The following data cover 12 crystals of space group Fdd2. Their longitudinal speed of sound, mean nearest-neighbour distance, Poisson's ratio and bulk modulus were calculated with PET-OMat-S, using UPET 0.3.1.

| crystal | longitudinal speed of sound (km/s) | mean nearest-neighbour distance (Å) | Poisson's ratio | bulk modulus (GPa) |
|---|---|---|---|---|
| NbVN2 | 9.26 | 2.11 | 0.222 | 322 |
| TiAlAs | 6.30 | 2.64 | 0.226 | 109 |
| TaNbN2 | 7.42 | 2.23 | 0.228 | 332 |
| Al2O3 | 9.34 | 1.82 | 0.255 | 193 |
| Nb3AsP2 | 6.68 | 2.56 | 0.265 | 176 |
| MoSiGe | 6.17 | 2.58 | 0.282 | 170 |
| Au2O3 | 3.52 | 2.00 | 0.294 | 80 |
| In2O3 | 5.17 | 2.13 | 0.308 | 122 |
| Sr3As2 | 3.48 | 3.10 | 0.310 | 28 |
| Ca2AlPd2 | 4.29 | 2.74 | 0.316 | 56 |
| WSiGe | 5.15 | 2.63 | 0.321 | 186 |
| Eu2AlPd2 | 3.40 | 2.79 | 0.322 | 58 |

The mean nearest-neighbour distances and bulk moduli broadly run in opposite directions: crystals with a larger mean nearest-neighbour distance mostly show a lower bulk modulus. One departure from the tendency involves WSiGe and Au2O3. Although WSiGe has the larger mean nearest-neighbour distance of the two, at 2.63 Å against 2.00 Å, its bulk modulus of 186 GPa is higher than the 80 GPa of Au2O3.

Of the crystals listed, Sr3As2 has the largest mean nearest-neighbour distance (3.10 Å) and Al2O3 the smallest mean nearest-neighbour distance (1.82 Å). Compare NbVN2 and In2O3: the mean nearest-neighbour distance differs little (2.11 Å against 2.13 Å), while the bulk modulus differs markedly (322 GPa against 122 GPa).